A comparison of point defects in crystals that contain scandium by distance to the site's neighbours and change in volume per atom

For this report I calculated the distance to the site's neighbours and change in volume per atom of 13 point defects in crystals that contain scandium with r2SCAN+rVV10, using VASP, and the results are collected in the table.

| crystal | crystal structure | defect | mean distance to neighbours (Å) | change in volume (%) |
|---|---|---|---|---|
| ScGeBiTe4 | R3m | Ga-doped, cell of 28 atoms | 3.2539 | 2.0 |
| ScGe2SbTe5 | P3m1 | 5% Cl | 3.0349 | 0.1 |
| ScAuSn | half-Heusler | 25% Y | 2.8769 | 2.8 |
| Sr2Sc2As2C | P-6m2 | Ag-doped, cell of 28 atoms | 2.8560 | -3.8 |
| Sc4GeTe7 | P-3m1 | As-doped, cell of 36 atoms | 2.8445 | -2.1 |
| Sc2Ge2Te5 | P-3m1 | S-doped, cell of 36 atoms | 2.8031 | -1.5 |
| ScGe2BiTe5 | R3m | 12.5% Al | 2.7215 | -1.0 |
| ScGe2SbSe5 | P3m1 | 5% Cl | 2.6619 | 0.6 |
| Sc2GeTe4 | R3m | 25% P | 2.4676 | -9.4 |
| YSc2N3 | Pmmm | C-doped, cell of 24 atoms | 2.3769 | 0.9 |
| Sc2Ti2O7 | C2/m | 25% Pb | 2.3024 | 3.4 |
| YSc2InN4 | R3m | 25% Mg, −2.4% biaxial strain in the (0001) plane | 2.2680 | -0.1 |
| ScN | rock salt | 25% Zr | 2.2586 | 1.2 |

The distance to the site's neighbours ranges from 2.2586 Å for ScN with 25% Zr to 3.2539 Å for Ga-doped ScGeBiTe4. For these crystals, knowing the distance to the site's neighbours does not tell me much about the change in volume per atom.